## Results for films with (101) faces: maximum atomic spin moment, surface energy, density of states near the Fermi level and work function

Below are the maximum atomic spin moment, surface energy, density of states near the Fermi level and work function of 7 films with (101) faces. All values were calculated at the PBE level with Quantum ESPRESSO.

| crystal | crystal structure | film | max. spin moment of an atom (μB) | surface energy (J/m²) | DOS within 0.2 eV of the Fermi level (states/eV per atom) | work function (eV) |
|---|---|---|---|---|---|---|
| SrCo2As2(101) | I4/mmm | 7.5 Å | 0.0 | 0.83 | 0.5 | 3.99 |
| BaCo2As2(101) | I4/mmm | 7.6 Å | 0.0 | 0.79 | 0.6 | 3.68 |
| BaMn2As2(101) | I4/mmm | 11.2 Å | 3.0 | 0.79 | 0.6 | 3.79 |
| FeNi(101) | P4/mmm | 10.3 Å | 2.8 | 2.17 | 0.9 | 4.88 |
| LaCo2As2(101) | I4/mmm | 3.8 Å | 0.5 | 0.98 | 0.9 | 4.47 |
| CuRh2(101) | I4/mcm | 7.3 Å | 0.0 | 1.25 | 1.6 | 4.55 |
| Ni2Pd(101) | I4/mmm | 5.2 Å | 0.9 | 1.87 | 1.9 | 4.67 |

- The highest density of states near the Fermi level in the table belongs to Ni2Pd(101) (1.9 states/eV per atom), and the lowest to SrCo2As2(101) (0.5 states/eV per atom).
- Crystals with a higher density of states near the Fermi level tend to have a higher surface energy as well, although the trend is not strict.
- An exception is BaCo2As2(101): its density of states near the Fermi level (0.6 states/eV per atom) is higher than that of SrCo2As2(101) (0.5 states/eV per atom), yet its surface energy (0.79 J/m²) is lower than that of SrCo2As2(101) (0.83 J/m²).
- For the 4 crystals that contain arsenic, the density of states near the Fermi level averages 0.7 states/eV per atom. The remaining crystals average 1.5 states/eV per atom.